### Data on minimum direct gap and surface energy for films with (010) faces

Calculations with PBE in VASP 6.6.1 gave the minimum direct gap and surface energy shown here for 15 films with (010) faces.

| crystal | crystal structure | film | minimum direct gap (eV) | surface energy (J/m²) |
|---|---|---|---|---|
| TaNbO5(010) | P2_1/m | 7.7 Å | 2.95 | 0.6 |
| Ga3InN4(010) | Cm | 6.6 Å | 1.21 | 1.4 |
| Cd2HgTe2Se(010) | Imm2 | 6.9 Å | 1.05 | 0.2 |
| MgSiSb2(010) | Pna2_1 | 4.5 Å | 0.90 | 0.4 |
| MgSiAs2(010) | Pna2_1 | 8.4 Å | 1.40 | 0.5 |
| CsPbBr3(010) | Pnma | 4.7 Å | 3.75 | 0.1 |
| ScGaN2(010) | Pmmn | 9.0 Å | 1.85 | 0.8 |
| BaAu2PbO4(010) | C2/m | 3.8 Å | 0.56 | 0.3 |
| Mg4CdO5(010) | Immm | 4.4 Å | 2.11 | 0.7 |
| GaAl3N4(010) | Cm | 4.7 Å | 1.75 | 2.2 |
| Ge2Sb2Te5(010) | Cm | 6.1 Å | 0.76 | 0.1 |
| Ca2PbO4(010) | Pbam | 9.9 Å | 1.77 | 1.0 |
| Al2Ga2InAs2P3(010) | Cm | 4.0 Å | 1.98 | 0.5 |
| Cd4SeS3(010) | Cm | 8.5 Å | 1.76 | 0.3 |
| YSc2N3(010) | Immm | 7.0 Å | 0.20 | 1.1 |

Between surface energy and minimum direct gap there is no evident correlation here. Splitting the table into the 4 crystals that contain nitrogen and the rest gives a mean surface energy of 1.4 J/m² for the first group and 0.4 J/m² for the second.